**Results for crystals that contain bromine: calculated elastic constant C44, maximum zone-centre phonon frequency without LO shift, effective hole mass and elastic constant C12**

The table below lists the elastic constant C44, maximum zone-centre phonon frequency without LO shift, effective hole mass and elastic constant C12 of 14 crystals that contain bromine, calculated with PBEsol in VASP 6.6.1.

```
crystal                     C44 (GPa)  max. phonon at Γ, no LO shift (cm⁻¹)  hole mass (mₑ)  C12 (GPa)
TlPbBr3 (cubic perovskite)       1.57                                   110             0.1       5.98
Cs3I2Br (I4/mmm)                 2.37                                    73             1.1      11.95
Cs3Rb2I3Br2 (I4/mmm)             2.64                                    87             1.1      12.57
RbBr (rock salt)                 3.98                                    86             1.3       4.15
Ag3BrCl2 (I4/mmm)                5.34                                   181             0.5      53.68
LaSc2S4Br (P4/mmm)               6.38                                   314             0.6      59.81
CsKBr2 (P-3m1)                   9.21                                   123             1.4      10.57
Cs2AgAsBr6 (Fm-3m)              10.29                                   172             0.3      19.30
KTlBr2 (P-3m1)                  11.94                                   125             1.0      14.49
NaAg2IBr2 (P3m1)                12.23                                   168             0.8      29.38
Tl3IBr2 (P-6m2)                 12.97                                   109             0.3      16.72
RbSr2AsBr2 (P-6m2)              13.03                                   179             0.6      20.39
Sr2AsBr (R-3m)                  18.50                                   158             0.5      18.74
LiBr (rock salt)                19.94                                   181             1.0      17.00
```

Crystals with a higher elastic constant C12 tend to have a higher maximum zone-centre phonon frequency without LO shift as well, although the trend is not without exceptions. NaAg2IBr2 and LiBr go against this tendency. NaAg2IBr2 has the higher elastic constant C12 of the two (29.38 GPa against 17.00 GPa). Yet its maximum zone-centre phonon frequency without LO shift is lower: 168 cm⁻¹ against 181 cm⁻¹.